For 9 crystals of space group I4/mmm that contain arsenic, the table gives the mean nearest-neighbour distance and density. The calculations used PET-OMat-S as implemented in UPET. The mean atomic mass needs no calculation. It follows from the formula.

```
crystal	mean nearest-neighbour distance (Å)	density (g/cm³)	mean atomic mass (u)
CeNi2As2	2.5213	8.09	81.47
BaCo2As2	2.5476	6.73	81.01
BaCr2As2	2.6591	5.88	78.23
BaMnAsP	2.6605	5.60	74.54
NbAs2	2.7663	7.86	80.92
Na5Cd2As3	2.9566	3.84	56.45
K5Cd2As3	3.2162	3.40	64.51
Rb5Cd2As3	3.3268	4.18	87.69
Cs5Cd2As3	3.4199	4.86	111.41
```

The largest mean nearest-neighbour distance in the table is that of Cs5Cd2As3, 3.4199 Å. The smallest is that of CeNi2As2, 2.5213 Å. There is a tendency for the density to decrease as the mean nearest-neighbour distance increases. NbAs2 and BaCr2As2 go against this tendency. The mean nearest-neighbour distance of NbAs2 is larger (2.7663 Å against 2.6591 Å), yet its density is higher (7.86 g/cm³ against 5.88 g/cm³). The series Na5Cd2As3 2.9566 Å, K5Cd2As3 3.2162 Å, Rb5Cd2As3 3.3268 Å, Cs5Cd2As3 3.4199 Å shows a mean nearest-neighbour distance that rises with each step down the group.